**Maximum gap near the Fermi level and substitution energy of copper-doped crystals**

Below are 9 copper-doped crystals with their maximum gap near the Fermi level and substitution energy, calculated with PBEsol using GPAW.

```
crystal,crystal structure,defect,max. gap near the Fermi level (eV),substitution energy (eV)
MgF2,P4_2/mnm,"Cu-doped, −2.4% biaxial strain in the (001) plane, cell of 24 atoms",4.05,6.5
MgSc2Se4,I4_1/amd,"Cu-doped, cell of 28 atoms",0.69,2.6
Mn3Zn2O8,P6_3mc,"Cu-doped, cell of 26 atoms",0.35,2.1
ZnS,R3m,"Cu-doped, cell of 30 atoms",1.77,1.7
MgZn5Se3S3,P3m1,"Cu-doped, cell of 36 atoms",1.30,1.6
ZnIn2S4,spinel,"Cu-doped, cell of 28 atoms",1.09,1.5
Zn5HgSe3S3,P3m1,"Cu-doped, cell of 36 atoms",0.53,1.5
NiO,R-3m,"Cu-doped, cell of 28 atoms",0.25,0.5
NaZnAs,P4/nmm,"Cu-doped, cell of 24 atoms",0.32,0.3
```

As a rule, a higher substitution energy comes with a larger maximum gap near the Fermi level here, with some exceptions. The tendency does not hold for Cu-doped Mn3Zn2O8 and Cu-doped ZnIn2S4. With 2.1 eV, Cu-doped Mn3Zn2O8 has a higher substitution energy than Cu-doped ZnIn2S4 (1.5 eV), while its maximum gap near the Fermi level, 0.35 eV, is smaller than that of Cu-doped ZnIn2S4 (1.09 eV). Cu-doped MgSc2Se4 and Cu-doped ZnS break the pattern too. With 2.6 eV, Cu-doped MgSc2Se4 has the higher substitution energy of the two, while Cu-doped ZnS has 1.7 eV. Even so, Cu-doped MgSc2Se4 has the smaller maximum gap near the Fermi level: 0.69 eV, compared with 1.77 eV for Cu-doped ZnS.

These energies are for neutral defects, taking the pure elements as the source and sink of atoms.